Table 1 lists the band gap, volume per atom and effective electron mass of 12 crystals that contain chlorine, calculated at the PBE level with VASP.

| crystal | band gap (eV) | volume per atom (Å³) | electron mass (mₑ) |
|---|---|---|---|
| Cs2Sn2I3Cl3 (P-4m2) | 0.759 | 43.48 | 0.236 |
| CsK3Cl4 (Pm-3m) | 4.597 | 36.19 | 0.458 |
| K4NaAgCl6 (Cmmm) | 2.782 | 29.22 | 0.520 |
| MgCdPCl (Pmm2) | 1.496 | 27.17 | 0.247 |
| ScAlBr2Cl4 (P-1) | 2.073 | 25.02 | 1.176 |
| SrAgSeCl (P4/nmm) | 1.084 | 24.87 | 0.226 |
| Na3Ag2Cl5 (R-3m) | 2.647 | 22.63 | 0.393 |
| RbZn2BCl2O3 (R32) | 3.719 | 22.55 | 0.492 |
| Ag5PS4Cl2 (Amm2) | 1.326 | 22.15 | 0.234 |
| Na2NiCl4 (Pbam) | 1.122 | 21.79 | 2.618 |
| BaCNClO (P2_1/m) | 5.404 | 19.98 | 0.796 |
| Bi2Sb2PClO4 (Cm) | 1.146 | 18.85 | 0.452 |

Of all entries, Cs2Sn2I3Cl3 has the largest volume per atom (43.48 Å³) and Bi2Sb2PClO4 the smallest (18.85 Å³). For these crystals, knowing the volume per atom gives little indication of the effective electron mass.

With PBE, calculated band gaps usually fall below the measured values.